Table of gap between filled and empty levels and substitution energy for 9 cadmium-doped crystals that contain sulfur. The calculations were done in VASP 6.6.1 with r2SCAN.

| crystal | crystal structure | defect | gap between filled and empty levels (eV) | substitution energy (eV) |
|---|---|---|---|---|
| ZnS | wurtzite | Cd-doped, cell of 36 atoms | 2.7 | 0.5 |
| MgHgS2 | Cm | Cd-doped, cell of 32 atoms | 1.4 | 1.7 |
| Cu2ZnSnS4 | Pmn2_1 | Cd-doped, cell of 32 atoms | 0.4 | 0.4 |
| NaYS2 | R-3m | Cd-doped, cell of 28 atoms | 0.0 | 3.0 |
| Hg3Te2S | P3m1 | Cd-doped, cell of 24 atoms | 0.0 | -0.7 |
| CuCSN | P6_3mc | Cd-doped, cell of 32 atoms | 0.0 | 1.9 |
| AlAgHg2S4 | I-42m | Cd-doped, cell of 40 atoms | 0.0 | -0.2 |
| ZnGa2S4 | I-4 | Cd-doped, cell of 35 atoms | 2.9 | 0.4 |
| Zn3SeS2 | P3m1 | Cd-doped, cell of 36 atoms | 1.9 | 0.6 |

On average, the gap between filled and empty levels is 2.0 eV for the 4 crystals that contain zinc and 0.3 eV for the others. Gap between filled and empty levels and substitution energy look unrelated in this set, at least as far as we can tell from the table. For the record: neutral defects only, and the energies assume atoms are exchanged with the pure elements.